Listed are 15 crystals that contain copper with their elastic constant C11, shear modulus and elastic constant C12, as calculated with PBEsol in the unnamed code.

| crystal | structure | C11 (GPa) | shear modulus (GPa) | C12 (GPa) |
|---|---|---|---|---|
| CaCu2S2 | I4/mmm | 160 | 16 | 38.56 |
| TiZnCu2S4 | I-42m | 108 | 20 | 85.51 |
| AlCu2Ag | Heusler | 140 | 24 | 138.36 |
| Li4CuAuSb2 | R3m | 116 | 28 | 41.69 |
| CuAgPt | half-Heusler | 189 | 28 | 125.27 |
| SrCu2S2 | I4/mmm | 156 | 30 | 32.63 |
| AlCu2Ag | P4mm | 153 | 37 | 128.54 |
| AlNiCu2 | F-43m | 172 | 41 | 167.54 |
| CoCu2Ag | P-6m2 | 246 | 54 | 148.24 |
| TiAlCuRh | F-43m | 212 | 55 | 162.19 |
| Ti2CoCuSb2 | R3m | 204 | 56 | 97.06 |
| Zr3Al3Cu2Pd | P-62m | 220 | 73 | 83.93 |
| V3Cu | Pm-3n | 350 | 82 | 122.20 |
| CoNiCuMo | I-4m2 | 325 | 91 | 235.10 |
| ZrNi4Cu | F-43m | 307 | 94 | 146.91 |

ZrNi4Cu has the highest shear modulus in the table, 94 GPa. The lowest shear modulus, 16 GPa, belongs to CaCu2S2. In most cases, the shear modulus increases as the elastic constant C11 does. One exception is CaCu2S2 compared with Li4CuAuSb2: its elastic constant C11 is higher (160 GPa against 116 GPa), but its shear modulus is lower (16 GPa against 28 GPa). Likewise, CuAgPt combines a higher elastic constant C11 than AlCu2Ag (P4mm) (189 GPa versus 153 GPa) with a lower shear modulus (28 GPa versus 37 GPa). Of the crystals listed, 3 contain nickel. Their mean shear modulus is 75 GPa, compared with 42 GPa for the others.